Calculated density and elastic constant C12 of crystals of two elements

Listed below are 15 crystals of two elements together with their density and elastic constant C12, as calculated with vdW-DF-cx in SIESTA.

| crystal | structure | density (g/cm³) | C12 (GPa) |
|---|---|---|---|
| VMn | CsCl type | 7.6 | 142 |
| YI | P-3m1 | 5.2 | 25 |
| InP | wurtzite | 4.6 | 46 |
| GeSe2 | CdI2 type | 5.6 | 39 |
| NbS2 | CdI2 type | 4.7 | 35 |
| ZrSe2 | CdI2 type | 5.6 | 25 |
| MgTe | rock salt | 4.7 | 23 |
| In2Pb | antifluorite | 7.4 | 34 |
| HfIr3 | Cu3Au type | 20.6 | 239 |
| Cd6Mo | Fm-3m | 8.7 | 70 |
| FeRh | CsCl type | 10.0 | 173 |
| ZrN | rock salt | 7.3 | 113 |
| GaS | R-3m | 3.8 | 28 |
| ZrS2 | CdI2 type | 4.0 | 29 |
| YPt3 | Cu3Au type | 16.5 | 158 |

Of the crystals in the table, HfIr3 has the highest elastic constant C12, at 239 GPa, and MgTe the lowest, at 23 GPa. On the whole, the elastic constant C12 is higher in crystals whose density is higher, although not in every case. A counterexample is provided by ZrSe2 and InP. With a density of 5.6 g/cm³, ZrSe2 lies above InP at 4.6 g/cm³, but its elastic constant C12, at 25 GPa, is lower than the 46 GPa found for InP. A further exception involves MgTe and GaS: MgTe has the higher density (4.7 g/cm³ against 3.8 g/cm³), yet its elastic constant C12 is lower than that of GaS (23 GPa against 28 GPa).